## Crystals of space group Imm2, calculated band gap and density

Below are the band gap and density of 11 crystals of space group Imm2, as calculated using r2SCAN+rVV10 in VASP 6.6.1. Mean atomic mass is included for reference. It is set by the formula and is not a calculated quantity.

| crystal | mean atomic mass (u) | band gap (eV) | density (g/cm³) |
|---|---|---|---|
| TaW3Se8 | 114 | 0.000 | 8.99 |
| TaMo3Se8 | 92 | 0.000 | 7.24 |
| WMoSn2Se8 | 96 | 0.000 | 6.86 |
| TiMo3Se8 | 81 | 0.000 | 6.37 |
| LaYAl2O6 | 38 | 4.631 | 5.99 |
| BaSrZr2O6 | 50 | 4.027 | 5.84 |
| YScGaN3 | 41 | 1.330 | 5.71 |
| AlGa2As2N | 55 | 0.000 | 5.10 |
| YScAlN3 | 34 | 0.935 | 4.86 |
| Si11Ge3 | 38 | 0.628 | 3.04 |
| B4P3N | 19 | 0.490 | 2.14 |

The data suggest that the mean atomic mass is generally higher for crystals with a higher density. This does not hold for every pair. LaYAl2O6 has the higher density (5.99 g/cm³ against 5.10 g/cm³ for AlGa2As2N), yet its mean atomic mass is lower: 38 u against 55 u. The lower density of AlGa2As2N follows from the space its atoms occupy. Its volume per atom is 17.926 Å³, against 10.465 Å³ for LaYAl2O6, which outweighs the higher mean atomic mass.